Films that contain aluminium: calculated band gap and electron affinity

The table below lists the band gap and electron affinity of 11 films that contain aluminium. I calculated all values with r2SCAN in VASP 6.6.1. The geometries were fixed in advance by a relaxation with PBE, and these calculations used them as they were.

\begin{tabular}{lrrrr}
\hline
crystal & crystal structure & film & band gap (eV) & electron affinity (eV) \\
\hline
AlCuS2(110) & I-42d & 9.4 Å & 1.7 & 3.97 \\
Al2Ga2InSb5(11-20) & R3m & 6.7 Å & 0.3 & 4.62 \\
Al2Ga2InAs5(010) & Cm & 8.2 Å & 1.5 & 3.94 \\
Sc2AlN3(001) & I4/mmm & 13.1 Å & 0.5 & 2.67 \\
AlN(10-10) & wurtzite & 16.3 Å & 3.2 & 2.64 \\
GaAlSb2(11-20) & P3m1 & 4.4 Å & 1.7 & 3.78 \\
Al2InSb2As(11-20) & P3m1 & 4.4 Å & 1.8 & 3.64 \\
AlIn2P3(10-10) & P-3m1 & 6.6 Å & 0.3 & 4.17 \\
Al4AsP3(11-20) & R3m & 9.8 Å & 1.2 & 4.60 \\
AlIn4As4P(11-20) & R3m & 4.3 Å & 2.0 & 3.53 \\
AlIn2AsP2(100) & Imm2 & 8.3 Å & 1.8 & 3.82 \\
\hline
\end{tabular}

I find the largest electron affinity for Al2Ga2InSb5(11-20), 4.62 eV, and the smallest for AlN(10-10), 2.64 eV. A larger electron affinity usually goes with a smaller band gap here. Compare AlIn2AsP2(100) with Sc2AlN3(001). Although AlIn2AsP2(100) has the larger electron affinity, 3.82 eV against 2.67 eV, its band gap of 1.8 eV is larger than that of Sc2AlN3(001), 0.5 eV. A similar electron affinity does not guarantee a similar band gap. Sc2AlN3(001) has 2.67 eV and AlN(10-10) has 2.64 eV, but their band gaps are 0.5 eV and 3.2 eV.